## Mean nearest-neighbour distance and density of crystals that contain palladium, calculated values

For 7 crystals that contain palladium, we calculated the mean nearest-neighbour distance and density with EAM, using LAMMPS. The results are given below. Mean atomic masses are obtained from the formula and are not results of the calculations.

\begin{tabular}{lrrrr}
\hline
crystal & structure & mean atomic mass (u) & mean nearest-neighbour distance (Å) & density (g/cm³) \\
\hline
CoNiPd2 & P2/m & 82.62 & 2.6386 & 10.4 \\
PdPt & Fd-3m & 150.75 & 2.7512 & 17.0 \\
AgAu2PdPt2 & Amm2 & 166.40 & 2.7738 & 17.4 \\
Co3Ni2Pd5 & Cmmm & 82.63 & 2.6365 & 10.4 \\
AlFeCu3Pd3 & P-4m2 & 74.09 & 2.6601 & 9.0 \\
Fe2Ag3Pd3 & P4mm & 94.32 & 2.7199 & 10.5 \\
PdPt3 & Cmmm & 172.91 & 2.7540 & 19.3 \\
\hline
\end{tabular}

Of the crystals in the table, PdPt3 has the highest density (19.3 g/cm³) and AlFeCu3Pd3 the lowest density (9.0 g/cm³). Crystals with a higher mean atomic mass tend to have a higher density as well. The density is obtained as mean atomic mass over volume per atom. For masses in u and volumes in Å³, the factor 1.6605 converts the result to g/cm³. For the 3 crystals that contain platinum, the mean density is 17.9 g/cm³. The remaining crystals average 10.1 g/cm³.